For 13 crystals of the CsCl type, the formation energy and lattice parameter a were calculated with LAK, using VASP 6.6.1, and are given in the following table.

```
crystal,formation energy (eV/atom),a (Å)
LiMg,-0.05,3.42
AlGa,0.21,3.25
ScIr,-1.21,3.25
AuW,1.06,3.24
TiPd,-0.33,3.21
TiMo,0.04,3.21
IrW,0.45,3.15
VW,-0.05,3.10
VRe,-0.50,3.05
AlIr,-1.09,3.00
LiCu,0.06,2.96
AlNi,-0.62,2.89
FeSi,0.05,2.74
```

For the crystals in the table, the lattice parameter a does not follow the formation energy in any evident way. Of all crystals listed, LiMg has the largest lattice parameter a (3.42 Å) and FeSi the smallest (2.74 Å).